### Crystals that contain aluminium and their calculated Poisson's ratio and elastic constant C13

The Poisson's ratio and elastic constant C13 of 12 crystals that contain aluminium were calculated with WC, using GPAW, and are collected in the table.

```
crystal	structure	Poisson's ratio	C13 (GPa)
AlB2AsP2	I-4m2	0.213	75
AlGaB2As4	P-42m	0.232	64
Al3AsP2	I-4m2	0.275	63
Al3P2N	P3m1	0.301	60
AlInAs2	P-4m2	0.286	50
Al2SbAs	P-4m2	0.273	47
AlP	wurtzite	0.284	46
LaAlGa	P-6m2	0.207	42
Al3As2P	P3m1	0.272	41
GaAlSb2	P-4m2	0.265	40
InAlSb2	P-4m2	0.285	38
AlAs	wurtzite	0.277	37
```

The Poisson's ratio ranges from 0.207 for LaAlGa to 0.301 for Al3P2N. No clear relation between elastic constant C13 and Poisson's ratio is apparent in this table. The 3 crystals that contain gallium have a mean Poisson's ratio of 0.235, the others one of 0.274.